**Table of band gaps: crystals of space group R3**

The following 9 crystals of space group R3 were calculated with HSE06@PBE in GPAW 26.7.0, and the table reports their band gaps. Before these calculations, all structures were relaxed with r2SCAN. The mean atomic mass column follows from the formula of each crystal and is included for reference.

| crystal | mean atomic mass (u) | band gap (eV) |
|---|---|---|
| Zr3Sn3N8 | 53.0 | 2.118 |
| Si5SnC6 | 27.6 | 3.279 |
| Zr3Ge3N8 | 43.1 | 3.364 |
| CsCdAs3O6 | 51.5 | 3.774 |
| Zr3Si3N8 | 33.6 | 3.810 |
| LuAl4In3O12 | 41.0 | 4.339 |
| Li2WSnO6 | 41.2 | 4.536 |
| MgHfCdGeO6 | 48.4 | 4.703 |
| Li2TaNbO6 | 38.4 | 5.545 |

The band gaps range from 2.118 eV for Zr3Sn3N8 to 5.545 eV for Li2TaNbO6. In this set of crystals, the mean atomic mass shows no clear dependence on the band gap. Averaged over the 5 crystals that contain oxygen, the band gap is 4.579 eV. The remaining crystals average 3.143 eV. Although their band gaps are almost equal, at 3.774 eV and 3.810 eV, CsCdAs3O6 and Zr3Si3N8 differ markedly in mean atomic mass: 51.5 u against 33.6 u.